# Comparing change in volume per atom and distance to the site's neighbours across point defects in crystals that contain cadmium

Below are 16 point defects in crystals that contain cadmium. Their change in volume per atom and distance to the site's neighbours come from calculations with SevenNet-l3i5 in SevenNet 0.13.0.

```
crystal     crystal structure                                               defect  change in volume (%)  mean distance to neighbours (Å)
Cd6SeS5                  P3m1                           Bi-doped, cell of 36 atoms                   1.3                           2.8149
CdCu2SiSe4                I-4                                             12.5% Mn                   1.0                           2.5125
Mg2CdSe3                   Cc                                             16.7% As                   0.4                           2.5708
MgZnCdO3                P-3m1                                               25% Ga                   0.6                           2.0875
ZnCdHgS3                 P3m1                                             8.33% Sb                   3.3                           2.6675
Cd5Te4S                   R3m                           Li-doped, cell of 30 atoms                  -1.3                           2.6573
CdCu2SnS4               I-42m                            P-doped, cell of 32 atoms                   0.2                           2.3919
Zn2CdO3                  P3m1                                              16.7% N                  -0.2                           2.0305
Cd3TeS2                Cmc2_1                            I-doped, cell of 36 atoms                   0.3                           3.0317
Cd3HgTe4                  R3m                           As-doped, cell of 32 atoms                  -1.2                           2.6383
CdSe                   Cmc2_1  6.25% As, −0.8% biaxial strain in the (11-20) plane                   0.2                           2.5986
ZnCdAs4                  F222                           Ge-doped, cell of 24 atoms                   0.2                           2.5442
MgZn2CdO4                  Pm                            P-doped, cell of 32 atoms                   2.6                           2.4170
Mg2Cd3Te5                 R3m                           Ga-doped, cell of 30 atoms                  -1.0                           2.7177
Mg2CdSeS2              Cmc2_1                           Au-doped, cell of 36 atoms                   0.3                           2.6570
Cr2CdS4                spinel                           Ga-doped, cell of 28 atoms                  -1.4                           2.3637
```

In the table, the change in volume per atom ranges from -1.4 % for Ga-doped Cr2CdS4 to 3.3 % for ZnCdHgS3 with 8.33% Sb. So ZnCdHgS3 with 8.33% Sb has the largest change in volume per atom and Ga-doped Cr2CdS4 the smallest change in volume per atom. For these crystals, the distance to the site's neighbours does not follow the change in volume per atom in any clear way. The 4 crystals that contain tellurium have a mean change in volume per atom of -0.8 %. For the rest, the mean is 0.7 %.